This table collects 16 crystals of two elements together with their density, elastic constant C13, longitudinal speed of sound and elastic constant C44. The values come from calculations with EAM, run in LAMMPS.

| crystal | structure | density (g/cm³) | C13 (GPa) | longitudinal speed of sound (km/s) | C44 (GPa) |
|---|---|---|---|---|---|
| Au3Pd | P-6m2 | 17.572 | 134.2 | 3.5 | 25.45 |
| Pd5Mo | P-62m | 11.321 | 115.6 | 4.3 | 27.60 |
| NiAg | R-3m | 9.504 | 90.7 | 4.3 | 33.45 |
| Al5Ni | P4/mmm | 3.396 | 65.5 | 6.0 | 36.40 |
| Mg3Ag13 | P4mm | 8.550 | 81.2 | 3.7 | 37.25 |
| CoCu3 | P6_3/mmc | 8.815 | 69.1 | 4.8 | 39.72 |
| Ni2Pd | P-3m1 | 9.925 | 92.1 | 4.7 | 47.11 |
| Ni4Pt | R-3m | 12.276 | 115.2 | 4.7 | 61.17 |
| Ta2Pt | I4/mcm | 17.323 | 146.9 | 4.0 | 66.63 |
| Ta8Pt | I4/mmm | 16.937 | 161.1 | 4.0 | 81.64 |
| CoCu2 | I4/mmm | 8.873 | 106.3 | 4.8 | 84.47 |
| FePd | P4/mmm | 10.264 | 156.8 | 5.0 | 85.22 |
| Ni3Cu4 | I4/mmm | 8.838 | 133.8 | 5.2 | 94.66 |
| CoCu | I4_1/amd | 8.903 | 124.8 | 5.0 | 97.42 |
| TaW7 | P-4m2 | 18.123 | 143.1 | 4.8 | 99.90 |
| TiW4 | R-3m | 16.006 | 143.6 | 5.0 | 117.43 |

The density runs from 3.396 g/cm³ for Al5Ni up to 18.123 g/cm³ for TaW7. As a general tendency, the density is higher where the elastic constant C13 is higher.

Here is one case that does not fit: the elastic constant C13 is 156.8 GPa for FePd and 134.2 GPa for Au3Pd, while the density is 10.264 g/cm³ for FePd and 17.572 g/cm³ for Au3Pd, so FePd has the lower density of the two. Averaged over the 3 crystals that contain tantalum, the density is 17.461 g/cm³. Over all the others, it is 10.326 g/cm³.